# Density of states near the Fermi level and distance to the site's neighbours across point defects in crystals that contain molybdenum

For 10 point defects in crystals that contain molybdenum, the table gives density of states near the Fermi level and distance to the site's neighbours. Everything in it was computed with PBE in SIESTA.

```
crystal	crystal structure	defect	DOS within 0.4 eV of the Fermi level (states/eV per atom)	mean distance to neighbours (Å)
HfMoN2	P-6m2	25% C	0.50	2.22
W3Mo	I4/mmm	25% Nb, +1% biaxial strain in the (001) plane	0.47	2.77
MoH	P4_2/mmc	25% F	0.50	2.18
Mo3Si	Pm-3n	16.7% W	0.47	2.86
WMoTe4	–	4.17% As, sheet	0.29	2.60
NbMoCN	P3m1	11.1% Sb	0.41	2.39
TaMo	Cmmm	25% Nb	0.91	2.82
VMoC	I-4m2	25% W	0.75	2.08
Re2MoO9	Cmmm	N-doped, cell of 24 atoms	0.24	1.87
WMo3	Cmmm	16.7% Ta	0.52	2.78
```

- Mo3Si with 16.7% W has the largest distance to the site's neighbours in the table (2.86 Å), and N-doped Re2MoO9 has the smallest distance to the site's neighbours (1.87 Å).
- The density of states near the Fermi level and the distance to the site's neighbours don't appear to be related in any obvious way here.
- Split the table by whether the crystals contain tungsten: the 3 that do average 2.72 Å in distance to the site's neighbours, the others 2.35 Å.